### Computed gap between filled and empty levels and maximum atomic spin moment across point defects in crystals that contain oxygen

Below are the calculated gap between filled and empty levels and maximum atomic spin moment of 10 point defects in crystals that contain oxygen. All values were obtained with vdW-DF-cx in SIESTA. Prior to these calculations, the structures were relaxed with PBEsol.

\begin{tabular}{lrrrr}
\hline
crystal & crystal structure & defect & gap between filled and empty levels (eV) & max. spin moment of an atom (μB) \\
\hline
LaYO3 & P3m1 & Pb-doped, cell of 30 atoms & 0.096 & 0.22 \\
MnCr2O4 & I4\_1md & S-doped, cell of 28 atoms & 0.869 & 4.28 \\
KMnO2 & Pnma & O vacancy (5-fold site), cell of 31 atoms & 0.315 & 3.39 \\
TiSiO4 & P2/c & 12.5\% N & 0.378 & 0.66 \\
CoAgO2 & P6\_3/mmc & Co vacancy, cell of 31 atoms & 0.000 & 0.54 \\
Na2TaNbO6 & R3 & Hf-doped, cell of 40 atoms & 0.000 & 0.11 \\
WO3 & P2\_1/c & 8.33\% N & 0.000 & 0.62 \\
Ba2ZrO4 & I4/mmm & Sb-doped, cell of 35 atoms & 0.283 & 0.25 \\
NaLiNb2O6 & R3 & N-doped, cell of 40 atoms & 0.287 & 0.65 \\
CsNbWO6 & Imma & O vacancy (next to 2 Nb), cell of 35 atoms & 0.000 & 0.36 \\
\hline
\end{tabular}

In most cases, a larger maximum atomic spin moment goes with a larger gap between filled and empty levels. The tendency does not hold for WO3 with 8.33% N and Sb-doped Ba2ZrO4. Although WO3 with 8.33% N has the larger maximum atomic spin moment, 0.62 μB compared with 0.25 μB, its gap between filled and empty levels of 0.000 eV is smaller than the 0.283 eV of Sb-doped Ba2ZrO4.